This table holds calculated values, not measured ones: the lattice parameter a, density and density of states near the Fermi level of 9 crystals of space group Immm that contain nitrogen, obtained with PBEsol in VASP 6.6.1. The mean atomic mass is not a result of the calculations. It follows from the formula.

| crystal | mean atomic mass (u) | a (Å) | density (g/cm³) | DOS within 0.2 eV of the Fermi level (states/eV per atom) |
|---|---|---|---|---|
| Zr2MoN3 | 53.40 | 3.15 | 7.96 | 0.42 |
| Zr3CN2 | 52.28 | 3.25 | 7.16 | 0.29 |
| Zr2HfNb2N5 | 61.68 | 3.15 | 9.17 | 0.39 |
| Ti2MoN3 | 38.95 | 2.96 | 6.83 | 0.45 |
| Hf2Ti3N5 | 57.06 | 3.07 | 9.29 | 0.36 |
| ZrNb2N3 | 53.18 | 3.12 | 8.08 | 0.38 |
| Hf3CN2 | 95.92 | 3.21 | 13.70 | 0.25 |
| Ti3CN2 | 30.60 | 2.99 | 5.35 | 0.35 |
| Ti4WN5 | 44.53 | 2.98 | 7.84 | 0.44 |

I find the largest lattice parameter a for Zr3CN2, 3.25 Å, and the smallest for Ti2MoN3, 2.96 Å. Crystals with a larger lattice parameter a mostly have a lower density of states near the Fermi level. Compare Zr2MoN3 with Ti3CN2. Although Zr2MoN3 has the larger lattice parameter a, 3.15 Å against 2.99 Å, its density of states near the Fermi level of 0.42 states/eV per atom is higher than that of Ti3CN2, 0.35 states/eV per atom. A further exception is Zr2HfNb2N5. Its lattice parameter a is larger than that of Hf2Ti3N5 (3.15 Å against 3.07 Å), yet its density of states near the Fermi level is higher (0.39 states/eV per atom against 0.36 states/eV per atom). A similar lattice parameter a does not guarantee a similar density of states near the Fermi level. Ti3CN2 has 2.99 Å and Ti4WN5 has 2.98 Å, but their densities of states near the Fermi level are 0.35 states/eV per atom and 0.44 states/eV per atom. The series Ti3CN2 2.99 Å, Zr3CN2 3.25 Å, Hf3CN2 3.21 Å differs in a single element, taken from successive rows of one group, yet the lattice parameter a does not move steadily one way.